The table below lists the band gaps of 8 crystals of space group Immm, calculated with r2SCANh in VASP 6.6.1. With r2SCAN, the crystal structures had been relaxed prior to the calculations reported here. From the formula alone follows the mean atomic mass, so this column is not a calculated result.

| crystal | mean atomic mass (u) | band gap (eV) |
|---|---|---|
| Ge2PbTe3 | 122.54 | 0.91 |
| Ge2PbSe3 | 98.23 | 0.51 |
| Ge2PbS3 | 74.77 | 0.46 |
| ScIn2N3 | 52.77 | 1.86 |
| Y2ScN3 | 44.13 | 1.07 |
| ScGa2N3 | 37.74 | 2.85 |
| Sc2AlN3 | 26.49 | 1.53 |
| ScAl2N3 | 23.49 | 2.51 |

There is a tendency for the band gap to be smaller where the mean atomic mass is higher. One case against the tendency: Ge2PbTe3, with a higher mean atomic mass than Ge2PbS3 (122.54 u against 74.77 u), has a band gap of 0.91 eV, which is larger than the 0.46 eV of Ge2PbS3.